Crystals of three elements: volume per atom, band gap and effective hole mass

For 11 crystals of three elements, the volume per atom, band gap and effective hole mass given below were calculated with r2SCAN using VASP.

| crystal | structure | volume per atom (Å³) | band gap (eV) | hole mass (mₑ) |
|---|---|---|---|---|
| HfAlAu | half-Heusler | 20.23 | 0.8 | 0.939 |
| Sc2Si2O7 | Fd-3m | 9.14 | 4.3 | 1.408 |
| In2SeS | Pmn2_1 | 26.40 | 1.6 | 0.574 |
| LiCrO2 | R-3m | 8.78 | 2.2 | 3.497 |
| AlGa5As6 | Cm | 22.77 | 1.1 | 0.169 |
| LiGaSe2 | Pna2_1 | 23.41 | 2.7 | 0.600 |
| TeSeO4 | Ima2 | 15.62 | 3.3 | 1.551 |
| SrCa2Te3 | C2/c | 34.33 | 2.0 | 0.361 |
| Ga3InAs4 | Amm2 | 24.16 | 0.4 | 0.080 |
| MgPb3S4 | R-3m | 24.33 | 0.6 | 0.213 |
| ZnCd4Te5 | R3m | 33.90 | 1.1 | 0.220 |

The effective hole mass broadly runs against the volume per atom: crystals whose volume per atom is larger mostly have a smaller effective hole mass. In2SeS departs from this: its volume per atom is larger than that of AlGa5As6 (26.40 Å³ against 22.77 Å³), yet its effective hole mass is larger (0.574 mₑ against 0.169 mₑ).

The 3 crystals that contain oxygen have a mean volume per atom of 11.18 Å³, the others one of 26.19 Å³. Among these crystals the volume per atom is largest for SrCa2Te3 (34.33 Å³) and smallest for LiCrO2 (8.78 Å³).